## Calculated band gap and effective hole mass of crystals of space group Cmmm

This table holds 6 crystals of space group Cmmm. Its columns give the band gap and effective hole mass. All values came from AM05 calculations in VASP. We did not relax the structures here. That had been done earlier with PBE.

```
crystal    band gap (eV)  hole mass (mₑ)
Ge2Sn3O10            0.7            1.47
TiSiO4               1.0            1.90
SiSn3O8              1.1            1.54
Hf2Sn3O10            2.1            1.71
Zr2Sn3O10            2.2            1.82
La2YAl3O9            3.2            0.86
```

Band gap and effective hole mass showed no clear relation in this table. TiSiO4 had the largest effective hole mass in the table, 1.90 mₑ. La2YAl3O9 had the smallest, 0.86 mₑ.